**Computed degree of spin polarisation near the Fermi level, net spin moment per atom and maximum zone-centre phonon frequency without LO shift across crystals that contain cobalt**

Listed are 14 crystals that contain cobalt together with their degree of spin polarisation near the Fermi level, net spin moment per atom and maximum zone-centre phonon frequency without LO shift. The numbers come from calculations with PBEsol, run in Quantum ESPRESSO 7.5.

| crystal | structure | degree of spin polarisation (%) | net moment per atom (μB) | max. phonon at Γ, no LO shift (cm⁻¹) |
|---|---|---|---|---|
| ZnCrFeCo | F-43m | 41.3 | 1.703 | 274 |
| Co3Pd | Cu3Au type | 73.7 | 1.411 | 246 |
| CoRu | CsCl type | 50.6 | 0.829 | 216 |
| FeCo3 | Cu3Au type | 66.4 | 1.854 | 314 |
| Co3Cu | P4/mmm | 72.2 | 1.227 | 272 |
| MnCoSe | half-Heusler | 98.6 | 1.333 | 260 |
| Co2NiSi | Heusler | 54.4 | 0.512 | 326 |
| CoRh | NiAs type | 30.8 | 1.208 | 275 |
| Al2CoPt | Heusler | 18.0 | 0.236 | 328 |
| Co2IrMo | P4/mmm | 10.4 | 0.160 | 234 |
| MnCoS | half-Heusler | 99.5 | 1.333 | 283 |
| CoCu3 | Cu3Au type | 71.8 | 0.312 | 269 |
| MnCoTe | half-Heusler | 100.0 | 1.333 | 253 |
| Co2Cu | CdI2 type | 53.7 | 1.088 | 304 |

In this table the degree of spin polarisation near the Fermi level and the maximum zone-centre phonon frequency without LO shift show no clear relation to each other.